**Calculated net spin moments per atom of crystals of space group P4/mmm**

The table below gives net spin moments per atom for 11 crystals of space group P4/mmm, calculated with HSEsol using the unnamed code. The atomic positions and cell shapes were taken from a prior relaxation with PBE. No calculation went into the mean atomic mass. It is derived from the formula of each crystal.

```
crystal       mean atomic mass (u)  net moment per atom (μB)
Eu2TeS                         116                      3.50
BaHfFe2O6                       52                      1.00
CsLiCoF4                        39                      0.43
RbYCr2O6                        37                      0.40
Ca4Mn2Ga2O11                    31                      0.32
Ca4Sc2Mn2O11                    28                      0.32
Ca4Mn2In2O11                    36                      0.32
Ca4Mn2Al2O11                    26                      0.32
Sr2HfRuO6                       55                      0.21
CsLiCuF4                        40                      0.14
TiNbPb2O6                       65                      0.06
```

Of the crystals listed, Eu2TeS has the largest net spin moment per atom (3.50 μB) and TiNbPb2O6 the smallest (0.06 μB). We see no clear connection between the net spin moment per atom and the mean atomic mass of these crystals. The 8 crystals that contain oxygen have a mean net spin moment per atom of 0.37 μB. The others have a mean of 1.36 μB.